## Crystals that contain oxygen compared by formation energy, effective electron mass and minimum optical phonon frequency

The table lists the formation energy, effective electron mass and minimum optical phonon frequency of 7 crystals that contain oxygen, calculated with PBEsol+D3(BJ)-ATM in the unnamed code.

```
crystal	structure	formation energy (eV/atom)	electron mass (mₑ)	min. optical phonon at Γ (cm⁻¹)
SiCO4	Cmmm	-1.07	0.46	-668.96
YAlO3	I4/mcm	-3.46	0.62	-167.20
YAlO3	cubic perovskite	-3.38	0.44	-62.40
KLaHf2O6	P4/mmm	-3.36	0.58	-56.50
AlGaIn2O6	P-6m2	-2.11	0.24	88.00
YAlO3	Imma	-3.48	0.77	117.33
ZrGeO4	I-4m2	-2.52	0.60	155.96
```

With some exceptions, the crystals with larger effective electron masses are those with lower formation energies. Compare ZrGeO4 (effective electron mass 0.60 mₑ, formation energy -2.52 eV/atom) with YAlO3 (cubic perovskite) (effective electron mass 0.44 mₑ, formation energy -3.38 eV/atom). The effective electron mass is larger for ZrGeO4, but the formation energy is higher, contrary to the tendency. No crystal in the table exceeds the formation energy of SiCO4, which is -1.07 eV/atom, and none falls below that of YAlO3 (Imma), which is -3.48 eV/atom. Where a phonon frequency in the table is negative, it is to be read as imaginary, and the structure is then not stable in this form.